Table of density and mean nearest-neighbour distance for crystals that contain aluminium

Below are the density and mean nearest-neighbour distance of 10 crystals that contain aluminium. They were calculated, not measured. The method was PBE, and the program was VASP 6.6.1. The mean atomic mass was taken from the formula. The calculations do not affect it.

| crystal | density (g/cm³) | mean atomic mass (u) | mean nearest-neighbour distance (Å) |
|---|---|---|---|
| Sc3AlN4 (P2_1/m) | 4.188 | 27 | 2.179 |
| Y3Sc2Al2N7 (R3m) | 5.021 | 36 | 2.266 |
| AlGa6InN8 (Pm) | 5.760 | 42 | 1.959 |
| HfMn4Al8 (I4/mmm) | 5.556 | 47 | 2.552 |
| CeYAl4 (F-43m) | 4.502 | 56 | 2.954 |
| Al8In3Pb (P-3m1) | 5.040 | 64 | 2.910 |
| AlGa2As3 (I-4m2) | 4.572 | 65 | 2.485 |
| Al8InPb3 (P-3m1) | 5.898 | 79 | 2.943 |
| AlCo2Bi (P2_1) | 9.684 | 88 | 2.482 |
| AlGaBi2 (R3m) | 6.390 | 129 | 2.789 |

Sorted by density, the table starts with Sc3AlN4 at 4.188 g/cm³. It ends with AlCo2Bi at 9.684 g/cm³. In most pairs of crystals, the one with the higher mean atomic mass also has the higher density. An exception appears with AlGa2As3 and AlGa6InN8. With 65 u, AlGa2As3 has the higher mean atomic mass, while AlGa6InN8 has 42 u. The density of AlGa2As3, 4.572 g/cm³, is lower than the 5.760 g/cm³ of AlGa6InN8. The heavier atoms of AlGa2As3 would raise its density. Their larger volume lowers it more. The volumes per atom are 23.7 Å³ for AlGa2As3 and 12.1 Å³ for AlGa6InN8. This accounts for AlGa2As3 being the less dense crystal.